**Point defects in crystals that contain oxygen: maximum gap near the Fermi level and change in volume per atom**

The table gives calculated maximum gap near the Fermi level and change in volume per atom for 11 point defects in crystals that contain oxygen. The calculations were done in the unnamed plane-wave code at the HSE06 level.

| crystal | crystal structure | defect | max. gap near the Fermi level (eV) | change in volume (%) |
|---|---|---|---|---|
| GaCuO2 | Pna2_1 | Ge-doped, cell of 32 atoms | 0.5 | 1.23 |
| Ta2O5 | C2/c | Ge-doped, cell of 28 atoms | 2.4 | -1.44 |
| YTaO4 | C2/c | Nb-doped, cell of 24 atoms | 5.4 | 0.00 |
| Zr3TiO8 | P-43m | Bi-doped, cell of 48 atoms | 2.0 | 1.91 |
| Bi2SiO5 | Cmc2_1 | Ti-doped, cell of 32 atoms | 2.4 | 0.57 |
| SrSiO3 | cubic perovskite | S-doped, cell of 40 atoms | 4.0 | 9.10 |
| SrTiO3 | I4/mcm | Pb-doped, cell of 40 atoms | 3.5 | 2.76 |
| YCuO2 | R-3m | S-doped, cell of 52 atoms | 3.9 | 1.77 |
| K2Ge2Pb2O7 | P-3 | Cs-doped, cell of 39 atoms | 4.3 | 2.22 |
| Sr2SnO4 | Cmce | V-doped, cell of 28 atoms | 3.2 | -2.55 |
| In2O3 | R-3c | Se-doped, cell of 40 atoms | 2.1 | 1.47 |

Comparing the maximum gap near the Fermi level with the change in volume per atom does not show a clear pattern for these crystals. The largest change in volume per atom we found belongs to S-doped SrSiO3, at 9.10 %. The smallest belongs to V-doped Sr2SnO4, at -2.55 %.